### Films with (101) faces: calculated mean nearest-neighbour distance and band gap

The table below lists the mean nearest-neighbour distance and band gap of 7 films with (101) faces. I calculated all values with PBEsol in CP2K.

| crystal | crystal structure | film | mean nearest-neighbour distance (Å) | band gap (eV) |
|---|---|---|---|---|
| In(101) | I4/mmm | 12.9 Å | 3.17 | 0.000 |
| BaFe2As2(101) | I4/mmm | 3.7 Å | 2.54 | 0.000 |
| BiSbTeO2(101) | – | 8 Å, Sb at the surface | 2.35 | 0.795 |
| TlCu2S2(101) | I4/mmm | 7.1 Å | 2.42 | 0.000 |
| InTlTe2(101) | I4/mcm | 10.9 Å | 2.93 | 0.510 |
| Bi2TeO2(101) | – | 8 Å, Bi at the surface | 2.40 | 0.823 |
| HfO2(101) | P4_2/nmc | 11.7 Å | 2.05 | 4.234 |

The mean nearest-neighbour distance ranges from 2.05 Å for HfO2(101) to 3.17 Å for In(101). On the whole, the band gap is smaller where the mean nearest-neighbour distance is larger, though not in every case. InTlTe2(101) and TlCu2S2(101) go against this: with 2.93 Å against 2.42 Å, InTlTe2(101) has the larger mean nearest-neighbour distance, while its band gap (0.510 eV) is larger than that of TlCu2S2(101) (0.000 eV).